Computed surface energy relative to the bulk and H2, electron affinity and minimum direct gap for films with (10-10) faces

Below, 11 films with (10-10) faces are listed together with their surface energy relative to the bulk and H2, electron affinity and minimum direct gap. All values were computed in GPAW 26.7.0 with PBEsol.

\begin{tabular}{lrrrrr}
\hline
crystal & crystal structure & film & surface energy against bulk and H2 (J/m²) & electron affinity (eV) & minimum direct gap (eV) \\
\hline
Sn(10-10) & P6\_3/mmc & 11.9 Å, H-capped & 0.41 & 4.2 & 0.259 \\
GeSn(10-10) & P-3m1 & 3.7 Å, H-capped & 0.29 & 4.0 & 0.412 \\
SiGe3(10-10) & P6\_3mc & 13.7 Å, H-capped & 0.29 & 3.7 & 0.566 \\
Ge3Sn(10-10) & P-3m1 & 7.2 Å, H-capped & 0.33 & 3.8 & 0.617 \\
Si(10-10) & P6\_3/mmc & 10.0 Å, H-capped & 0.19 & 3.8 & 0.703 \\
SiGe(10-10) & wurtzite & 10.1 Å, H-capped & 0.24 & 3.6 & 0.740 \\
Ge(10-10) & P6\_3/mmc & 6.9 Å, H-capped & 0.33 & 3.5 & 0.942 \\
SnC(10-10) & P6\_3mc & 12.3 Å, H-capped & -0.17 & 2.9 & 1.527 \\
SiSn(10-10) & P-3m1 & 3.7 Å, H-capped & 0.25 & 3.4 & 1.581 \\
C(10-10) & P6\_3/mmc & 8.7 Å, H-capped & -0.65 & 0.8 & 2.181 \\
SiC(10-10) & P6\_3mc & 5.3 Å, H-capped & -0.02 & 2.0 & 3.034 \\
\hline
\end{tabular}

No crystal in the table exceeds the surface energy relative to the bulk and H2 of Sn(10-10) (0.41 J/m²), and none falls below that of C(10-10) (−0.65 J/m²). A higher surface energy relative to the bulk and H2 is, for most entries, accompanied by a larger electron affinity.

One exception concerns Ge(10-10) and Si(10-10). The surface energy relative to the bulk and H2 is higher for Ge(10-10) (0.33 J/m²) than for Si(10-10) (0.19 J/m²), whereas the electron affinity is smaller for Ge(10-10) (3.5 eV) than for Si(10-10) (3.8 eV). Separating the 3 crystals that contain carbon from the others gives mean surface energies relative to the bulk and H2 of −0.28 J/m² and 0.29 J/m², respectively.